## Calculated change in volume per atom and distance to the site's neighbours across point defects in crystals that contain gallium

The table lists the change in volume per atom and distance to the site's neighbours of 13 point defects in crystals that contain gallium, which we calculate with PBE in Quantum ESPRESSO.

```
crystal	crystal structure	defect	change in volume (%)	mean distance to neighbours (Å)
Al2GaB2N5	R3m	20% C	2.456	1.58
GaCuO2	P6_3/mmc	25% Zn	0.881	2.06
GaInN2	P3m1	C-doped, cell of 36 atoms	0.490	2.09
GaIn3N4	P-43m	Mg-doped, cell of 32 atoms	0.752	2.11
GaInO3	R32	Sn-doped, cell of 40 atoms	1.032	2.13
ZnGa2O4	spinel	Cd-doped, cell of 28 atoms	2.929	2.22
Ga3AlN4	Pm	Si-doped, cell of 32 atoms	4.812	2.27
Al2GaP3	P3m1	8.33% Si	0.865	2.43
Ga3InP4	P-43m	25% Si	1.960	2.46
GaP	zinc blende	25% Se	5.974	2.59
Sc2GaN3	Immm	16.7% Si	20.466	2.73
Sc3GaN4	P4/mmm	25% Si	22.720	2.80
AlGaCu2Se4	I-4	Pb-doped, cell of 32 atoms	5.625	2.88
```

Of all entries, Pb-doped AlGaCu2Se4 has the largest distance to the site's neighbours, at 2.88 Å, and Al2GaB2N5 with 20% C has the smallest, at 1.58 Å. Where the distance to the site's neighbours is larger, the change in volume per atom is usually larger too. Al2GaP3 with 8.33% Si and Al2GaB2N5 with 20% C run against this tendency: Al2GaP3 with 8.33% Si has the larger distance to the site's neighbours of the two (2.43 Å against 1.58 Å), yet its change in volume per atom, 0.865 %, is smaller than that of Al2GaB2N5 with 20% C, 2.456 %.